## Computed band gaps for crystals that contain magnesium

Calculations with r2SCAN in VASP 6.6.1 were carried out for 9 crystals that contain magnesium. The resulting band gaps are summarized in the table. It should be kept in mind that the mean atomic mass follows from the formula and is not a calculated result.

\begin{tabular}{lrr}
\hline
crystal & band gap (eV) & mean atomic mass (u) \\
\hline
MgAu3 (Cu3Au type) & 0.00 & 153.80 \\
Mg2Sn (antifluorite) & 0.18 & 55.77 \\
Na4MgSn (F-43m) & 0.00 & 39.16 \\
Cs4Mg3P4O16 (P1) & 0.02 & 36.46 \\
MgS (P6\_3/mmc) & 3.63 & 28.18 \\
SrMg3O4 (I4/mmm) & 3.40 & 28.07 \\
K3Mg4SiF12 (P1) & 2.51 & 23.53 \\
MgO (I4/mmm) & 5.70 & 20.15 \\
Mg2C3 (C2/m) & 1.88 & 16.93 \\
\hline
\end{tabular}

Across the table, a larger band gap mostly coincides with a lower mean atomic mass. Counter to the trend, MgS shows a mean atomic mass of 28.18 u, which is higher than the 16.93 u found for Mg2C3, even though MgS has the larger band gap (3.63 eV against 1.88 eV).